### Computed formation energy and net spin moment per atom of crystals that contain bismuth

The table lists the formation energy and net spin moment per atom of 8 crystals that contain bismuth, which we calculate with PBE in VASP.

| crystal | structure | formation energy (eV/atom) | net moment per atom (μB) |
|---|---|---|---|
| Rb2NiBi2 | Cmcm | -0.21 | 0.01 |
| Ti4NiBi2 | I4/mcm | -0.29 | 0.00 |
| Ti2Cr2FeBi2 | I4/m | 0.05 | 0.59 |
| Mn2PbBi | Amm2 | 0.34 | 0.00 |
| Rb6NiHgBi4 | Pmmn | -0.23 | 0.00 |
| VAl2BiO6 | R3 | -2.25 | 0.20 |
| V10CoBiSb4 | I422 | 0.03 | 0.02 |
| La2FeBiO6 | R-3 | -2.26 | 0.50 |

Averaged over the 3 crystals that contain nickel, the net spin moment per atom comes to 0.00 μB, against 0.26 μB for the rest. Across the table, the net spin moment per atom gives no clear guide to the formation energy.